**Computed minimum direct gap, Young's modulus, elastic constant C11 and Debye temperature for crystals of two elements**

All minimum direct gap, Young's modulus, elastic constant C11 and Debye temperature values for the 10 crystals of two elements below were calculated in VASP 6.6.1 at the PBEsol level.

```
crystal           minimum direct gap (eV)  Young's modulus (GPa)  C11 (GPa)  elastic Debye temperature (K)
CO2 (P4_32_12)                        6.7                 306.42        344                        1085.72
Ga4C3 (R-3m)                          1.2                 250.30        324                         586.58
SiGe (I-4m2)                          0.5                 137.32        166                         449.89
ZnO (P4_2/mnm)                        0.7                  89.81        151                         354.46
SiO2 (P3_121)                         6.0                  82.71         76                         541.85
B2S3 (P3_121)                         2.0                  55.91         70                         410.40
PbBr2 (fluorite)                      2.8                  28.47         68                         135.20
CdTe2 (Pa-3)                          0.5                  40.70         61                         160.57
K3P (P6_3/mmc)                        0.4                  18.30         27                         202.55
AuCl (I4_1/amd)                       1.4                   8.89         24                          73.46
```

- In general, a higher Young's modulus goes along with a higher elastic constant C11 in this set.
- CdTe2 and PbBr2 go against this: CdTe2 has the higher Young's modulus of the two (40.70 GPa against 28.47 GPa), yet its elastic constant C11 is lower (61 GPa against 68 GPa).
- The elastic constant C11 ranges from 24 GPa for AuCl up to 344 GPa for CO2.